# Computed band gap and effective electron mass of crystals that contain oxygen

Listed are 6 crystals that contain oxygen with their band gap and effective electron mass, as calculated in the unnamed plane-wave code with r2SCAN+D3(BJ)-ATM. The crystal structures had been relaxed with PBEsol beforehand. The mean atomic mass was derived from the formula alone.

```
crystal     structure  mean atomic mass (u)  band gap (eV)  electron mass (mₑ)
AlBi3O6          Imm2                  75.0          1.543                0.77
AlIn3O6            Cm                  46.7          1.742                0.23
K4IrO4           I4/m                  45.8          0.950                4.40
Y3AlO6             Cm                  39.0          4.111                0.52
ScInSiGeO7         P1                  33.9          4.034                0.45
Li2VAlO4         Pmmn                  19.5          0.736                4.90
```

- The effective electron mass ranged from 0.23 mₑ for AlIn3O6 to 4.90 mₑ for Li2VAlO4.
- A tendency showed between band gap and effective electron mass: as one rose, the other mostly fell.
- Y3AlO6 and AlIn3O6 did not fit the tendency. Y3AlO6 had the larger band gap, 4.111 eV against 1.742 eV, and still the larger effective electron mass, 0.52 mₑ against 0.23 mₑ.